## Fermi velocity, density and volume per atom across a set of crystals that contain indium

The table covers 6 crystals that contain indium. For each one it lists the Fermi velocity, density and volume per atom, as calculated in Quantum ESPRESSO with rVV10.

```
crystal  structure  mean Fermi velocity (×10⁵ m/s)  density (g/cm³)  volume per atom (Å³)
NaInO       P4/mmm                           5.479            4.897                 17.38
In2PN        P-6m2                           2.252            4.508                 25.29
InSe     rock salt                           7.937            6.093                 26.41
InBSb2        P3m1                           4.680            5.695                 26.91
LaIn     CsCl type                           3.288            6.745                 31.23
InTe     rock salt                           8.990            6.396                 31.47
```

As a rule, the crystals with a higher density also have a larger volume per atom, though the rule is not strict. NaInO and In2PN run against this: NaInO has the higher density (4.897 g/cm³ against 4.508 g/cm³), yet its volume per atom is smaller (17.38 Å³ against 25.29 Å³).

Recall the relation we use throughout: density equals mean atomic mass over volume per atom. If the mass is in u and the volume in Å³, the factor 1.6605 converts the result to g/cm³. The volume per atom runs from 17.38 Å³ for NaInO up to 31.47 Å³ for InTe.